Using MACE 0.3.16 with MACE-MPA-0, the Debye temperature, lattice parameter a and formation energy were calculated for 7 crystals of the Cu3Au type, and the results are collected below. The values of mean atomic mass derive from the composition, not from the calculations.

| crystal | mean atomic mass (u) | elastic Debye temperature (K) | a (Å) | formation energy (eV/atom) |
|---|---|---|---|---|
| LuGa3 | 96 | 283 | 4.21 | −0.51 |
| NbRh3 | 100 | 472 | 3.91 | −0.52 |
| AlPt3 | 153 | 306 | 3.92 | −0.70 |
| NiIr3 | 159 | 407 | 3.81 | 0.07 |
| CuPt3 | 162 | 277 | 3.89 | −0.10 |
| GaPt3 | 164 | 256 | 3.94 | −0.44 |
| InPt3 | 175 | 242 | 4.06 | −0.38 |

The Debye temperature ranges from 242 K for InPt3 to 472 K for NbRh3. In general, the mean atomic mass is lower where the Debye temperature is higher, although the trend is not strict. The tendency does not hold for NiIr3 and LuGa3. Although NiIr3 has a higher Debye temperature (407 K, against 283 K for LuGa3), its mean atomic mass of 159 u is higher than the 96 u of LuGa3. The Debye temperature decreases monotonically along the series AlPt3 306 K, GaPt3 256 K, InPt3 242 K, in which only one element changes down its group. The 4 crystals that contain platinum have a mean Debye temperature of 270 K, compared with 387 K for the rest.